Computed change in volume per atom and density of states near the Fermi level of indium-doped crystals

For 8 indium-doped crystals we compute the change in volume per atom and density of states near the Fermi level with PBEsol in VASP. The table gives the values.

```
crystal	crystal structure	defect	change in volume (%)	DOS within 0.4 eV of the Fermi level (states/eV per atom)
CaSi2	R-3m	In-doped, cell of 24 atoms	2.99	0.18
CoNiSi4	P4/mmm	In-doped, −1% biaxial strain in the (001) plane, cell of 24 atoms	2.53	0.22
PdPtSi	C2/m	In-doped, cell of 24 atoms	2.46	0.47
TiSi2	Cmcm	In-doped, cell of 30 atoms	2.33	0.29
Al9Co7	Pm-3m	In-doped, cell of 32 atoms	2.04	0.56
AlAg	R-3m	In-doped, cell of 32 atoms	1.77	0.33
NbMoN2	P-6m2	In-doped, cell of 36 atoms	1.40	0.39
La2CuAgSi2	P-6m2	In-doped, cell of 24 atoms	1.22	0.68
```

Among the crystals, In-doped CaSi2 reaches the largest change in volume per atom with 2.99 %, while In-doped La2CuAgSi2 shows the smallest change in volume per atom with 1.22 %. Crystals with a higher density of states near the Fermi level mostly have a smaller change in volume per atom. In-doped PdPtSi departs from this tendency. Its density of states near the Fermi level is higher than that of In-doped AlAg (0.47 states/eV per atom against 0.33 states/eV per atom), but its change in volume per atom is larger (2.46 % against 1.77 %).